## Band gap and density of crystals that contain hydrogen

For 11 crystals that contain hydrogen, we compute the band gap and density with PBE, using GPAW, and collect the results in the table below.

```
crystal,structure,band gap (eV),density (g/cm³)
ZrHO,half-Heusler,0.0,5.674
NaAgPdH4,P4_2/mmc,1.1,4.886
KAlH4,I-4m2,3.7,1.205
Ba2NaLiPd2H6,P-3m1,1.3,4.632
K3NaH4,Pm-3m,2.2,1.440
In2H2ClF3,Fmmm,0.2,3.635
LuTiH4,P4/mmm,0.0,7.169
AlTlH4,I4/mcm,0.0,5.367
K2HCl,P4/mbm,3.4,1.853
NaHO,Pbcm,3.4,2.195
Zr2HO3,Pn-3m,0.0,5.849
```

- Most crystals follow one pattern here: the larger the band gap, the lower the density.
- Compared with K3NaH4, NaHO goes against the trend. It has a larger band gap, 3.4 eV instead of 2.2 eV, and still its density of 2.195 g/cm³ is higher than the 1.440 g/cm³ of K3NaH4.
- The density ranges from 1.205 g/cm³ for KAlH4 up to 7.169 g/cm³ for LuTiH4.
- The mean density is 1.499 g/cm³ for the 3 crystals that contain potassium, compared with 4.926 g/cm³ for the rest of the table.

The band gaps here come from PBE, which usually underestimates them relative to measurement. The calculations leave open whether each crystal can be made. Some of them are known only on paper.